## Elastic constant C33 and maximum zone-centre phonon frequency without LO shift of crystals of space group P4/mmm that contain molybdenum

For 10 crystals of space group P4/mmm that contain molybdenum I calculated the elastic constant C33 and maximum zone-centre phonon frequency without LO shift with PET-OMat-S, running the calculations in UPET 0.3.1. The table lists the results.

| crystal | C33 (GPa) | max. phonon at Γ, no LO shift (cm⁻¹) |
|---|---|---|
| TaMo2 | 381.83 | 249 |
| RuMo | 358.94 | 198 |
| TaNbMo6 | 351.77 | 267 |
| NbCo6Mo | 321.29 | 246 |
| Ti3Rh2Mo | 319.96 | 296 |
| TiTaMo2 | 264.39 | 268 |
| AlCo6Mo | 250.01 | 337 |
| Al5AgWMo | 247.52 | 342 |
| Ti3Ni2Mo | 241.21 | 287 |
| Ti2AlMo | 179.12 | 302 |

The maximum zone-centre phonon frequency without LO shift ranges from 198 cm⁻¹ for RuMo up to 342 cm⁻¹ for Al5AgWMo. On the whole, a higher elastic constant C33 goes with a lower maximum zone-centre phonon frequency without LO shift in this table. Compare AlCo6Mo with Ti3Ni2Mo. With 250.01 GPa against 241.21 GPa, AlCo6Mo has a higher elastic constant C33, yet its maximum zone-centre phonon frequency without LO shift of 337 cm⁻¹ is higher than the 287 cm⁻¹ of Ti3Ni2Mo. Of the crystals in the table, 3 contain aluminium. Their mean maximum zone-centre phonon frequency without LO shift is 327 cm⁻¹, while the others average 259 cm⁻¹.